Computed density, volume per atom and formation energy of selected crystals of space group R3m

This table collects calculated density, volume per atom and formation energy for 11 crystals of space group R3m, obtained with PBEsol in VASP. The mean atomic mass is taken from the formula, so it is not an output of the calculations.

| crystal | density (g/cm³) | volume per atom (Å³) | mean atomic mass (u) | formation energy (eV/atom) |
|---|---|---|---|---|
| La2PdPtBi2 | 10.293 | 26.8 | 166 | -1.010 |
| CuRh2N2Cl2 | 6.383 | 13.7 | 53 | 0.084 |
| Al4GaBiAs4 | 4.659 | 24.5 | 69 | -0.286 |
| Pt2Re2SnSb | 14.438 | 19.2 | 167 | 0.620 |
| Al5SbAs4 | 3.828 | 24.1 | 56 | -0.345 |
| CaAlInO4 | 4.646 | 12.6 | 35 | -2.480 |
| Pb4Te2SeS | 7.609 | 32.6 | 149 | -0.281 |
| Mg5Se2S3 | 2.607 | 23.9 | 38 | -1.328 |
| Al5Ga2Sb2As5 | 4.324 | 24.5 | 64 | -0.314 |
| ZrSi6Ge2C5 | 4.067 | 13.6 | 33 | 0.110 |
| BiAs | 8.656 | 27.2 | 142 | -0.023 |

The largest volume per atom belongs to Pb4Te2SeS, at 32.6 Å³, while CaAlInO4 has the smallest, at 12.6 Å³. Crystals with a higher mean atomic mass mostly have a larger volume per atom as well. The tendency does not hold for Pt2Re2SnSb and Al4GaBiAs4. Although the mean atomic mass of Pt2Re2SnSb is higher (167 u against 69 u), its volume per atom is smaller (19.2 Å³ against 24.5 Å³).